We look at 13 crystals that contain aluminium. The table gives their formation energy, density, effective electron mass and minimum direct gap. The values were calculated in the unnamed code with PBE.

| crystal | structure | formation energy (eV/atom) | density (g/cm³) | electron mass (mₑ) | minimum direct gap (eV) |
|---|---|---|---|---|---|
| CaHfAl2O6 | P4/mmm | -2.87 | 6.141 | 0.59 | 2.9 |
| YScAlBiO6 | R3 | -2.68 | 6.072 | 1.46 | 2.7 |
| ScAlGa6O12 | P1 | -2.13 | 5.107 | 0.29 | 2.7 |
| Zn6Al3GaO12 | Cm | -1.92 | 5.029 | 0.25 | 1.5 |
| Sc3AlN4 | C2/m | -1.64 | 4.195 | 0.29 | 1.4 |
| Cs2AlCuCl6 | Fm-3m | -1.49 | 3.666 | 0.30 | 0.6 |
| ScAlGa2N4 | Pm | -0.92 | 4.565 | 0.27 | 2.6 |
| Al3Ga2BN6 | Cm | -0.86 | 4.279 | 0.29 | 3.2 |
| Al7As6P | R3m | -0.51 | 3.436 | 0.33 | 1.9 |
| AlGa4InN6 | Cm | -0.48 | 5.725 | 0.16 | 1.5 |
| Al3GaInAs5 | R3m | -0.39 | 4.305 | 0.05 | 0.3 |
| AlGa5As6 | R3 | -0.36 | 4.825 | 0.03 | 0.4 |
| Al3InSb2P2 | Cm | -0.29 | 3.921 | 0.26 | 0.9 |

Of all the crystals, Al3InSb2P2 has the highest formation energy. It is -0.29 eV/atom. At the other end stands CaHfAl2O6, with -2.87 eV/atom. The effective electron mass and the formation energy mostly move in opposite ways. A crystal with a larger effective electron mass usually has a lower formation energy. The trend has exceptions. One is Al7As6P. Its effective electron mass is 0.33 mₑ, above the 0.25 mₑ of Zn6Al3GaO12. But its formation energy, -0.51 eV/atom, is higher than the -1.92 eV/atom of Zn6Al3GaO12. Now group the crystals. Those that contain oxygen number 4. Their formation energy averages -2.40 eV/atom, against -0.77 eV/atom for the others.